Crystals that contain lanthanum: calculated volume per atom, density and formation energy

We calculate the volume per atom, density and formation energy of 12 crystals that contain lanthanum with PBEsol in Quantum ESPRESSO, and the table below gives the results. Unlike the other columns, the mean atomic mass follows directly from the formula.

```
crystal               mean atomic mass (u)  volume per atom (Å³)  density (g/cm³)  formation energy (eV/atom)
LaIr3SiGe (P6/mmm)                     136                 16.97             13.3                     -0.8197
LaRu3As2 (P6/mmm)                       99                 17.15              9.6                     -0.4873
KLaTa2O6 (P4/mmm)                       64                 12.92              8.2                     -2.8788
La2Cu2PbO6 (I4/mmm)                     64                 13.32              8.0                     -1.9746
LaGeNO2 (I2_12_12_1)                    52                 11.55              7.4                     -1.9268
La3In4Ge (I4/mcm)                      119                 27.33              7.2                     -0.6361
La4NiO8 (Cmmm)                          57                 13.43              7.1                     -2.8625
La4Te2SO3 (C222)                        89                 23.45              6.3                     -2.6444
LaY3N4 (Pm-3m)                          58                 15.32              6.3                     -1.6900
LaYScAlO6 (I-4)                         40                 11.45              5.7                     -3.4602
LiLa3 (Cu3Au type)                     106                 31.37              5.6                      0.1467
NaLaZr2O6 (Cm)                          44                 13.86              5.3                     -3.2206
```

LiLa3 has the highest formation energy in the table, 0.1467 eV/atom, and LaYScAlO6 has the lowest formation energy, -3.4602 eV/atom. Crystals with a higher formation energy mostly have a higher mean atomic mass as well. LaGeNO2 and KLaTa2O6 go against this tendency: LaGeNO2 has the higher formation energy (-1.9268 eV/atom against -2.8788 eV/atom), yet its mean atomic mass is lower, 52 u against 64 u. For the remaining crystals the mean formation energy is -0.6973 eV/atom, while for the 7 that contain oxygen it is -2.7097 eV/atom.